The ionisation energy, electron affinity and band gap of 11 films that contain lithium were computed at the HSE06@PBE level with GPAW. The table below collects the results. These calculations started from structures that had already been relaxed with PBE.

```
crystal           crystal structure    film  ionisation energy (eV)  electron affinity (eV)  band gap (eV)
Li2SO4(001)                  P2_1/c   8.0 Å                   8.342                   0.932           7.41
LiBO2(110)                    I-42d   7.4 Å                   7.884                   0.835           7.05
LiGeBO4(100)                    I-4  11.4 Å                   8.592                   3.402           5.19
LiI(110)                  rock salt  17.0 Å                   6.543                   1.866           4.68
LiAgF2(110)                   I-42d   3.7 Å                   7.724                   3.188           4.54
Li6TeO6(10-11)                  R-3  15.0 Å                   6.267                   1.907           4.36
Li2O(111)              antifluorite  21.4 Å                   5.233                   0.912           4.32
LiAg3Cl4(100)                  C2/m  19.1 Å                   7.157                   4.142           3.02
LiNbS3(11-20)                   R3c   6.3 Å                   6.663                   4.465           2.20
Na3Li3Sb2(11-20)               P3m1  10.1 Å                   3.724                   2.464           1.26
CaLiAs(10-10)                 P-62m   6.2 Å                   3.447                   2.386           1.06
```

At 7.41 eV, Li2SO4(001) showed the largest band gap of the table. CaLiAs(10-10) showed the smallest band gap, at 1.06 eV. A higher ionisation energy generally went together with a larger band gap. One exception was LiAg3Cl4(100): its ionisation energy was higher than that of LiI(110) (7.157 eV against 6.543 eV), yet its band gap was smaller (3.02 eV against 4.68 eV). The mean band gap was 5.67 eV for the 5 crystals that contain oxygen, and 2.79 eV for the rest.